# Table: change in volume per atom and distance to the site's neighbours of copper-doped crystals that contain sulfur

For 10 copper-doped crystals that contain sulfur, the change in volume per atom and distance to the site's neighbours were calculated with r2SCAN+rVV10 using the unnamed code, and the results are collected in the table below.

```
crystal     crystal structure                      defect  change in volume (%)  mean distance to neighbours (Å)
BeCd3Se2S2               Cmm2  Cu-doped, cell of 32 atoms                 1.050                           2.3500
Co5NiS8                 F-43m  Cu-doped, cell of 56 atoms                 0.521                           2.2114
PtS                    P4_2/m  Cu-doped, cell of 32 atoms                -0.040                           2.3378
Mg2ZnSe2S              Cmc2_1  Cu-doped, cell of 48 atoms                -0.235                           2.3599
PdS                    P4_2/m  Cu-doped, cell of 32 atoms                -0.291                           2.3129
GeS                      Pnma  Cu-doped, cell of 32 atoms                -0.548                           2.2022
Zn4SeS3                   R3m  Cu-doped, cell of 32 atoms                -0.708                           2.3005
Sb2S3                    Pnma  Cu-doped, cell of 40 atoms                -1.023                           2.4003
HfS2                CdI2 type  Cu-doped, cell of 27 atoms                -2.580                           2.4524
CdAg2SiS4              Pmn2_1  Cu-doped, cell of 32 atoms                -2.687                           2.3048
```

At the top of the range for change in volume per atom is Cu-doped BeCd3Se2S2, with 1.050 %. At the bottom is Cu-doped CdAg2SiS4, with -2.687 %. For this set of crystals, the change in volume per atom neither rises nor falls consistently with the distance to the site's neighbours. Although the distance to the site's neighbours of Cu-doped Zn4SeS3 (2.3005 Å) is almost equal to that of Cu-doped CdAg2SiS4 (2.3048 Å), their changes in volume per atom differ clearly, at -0.708 % and -2.687 %.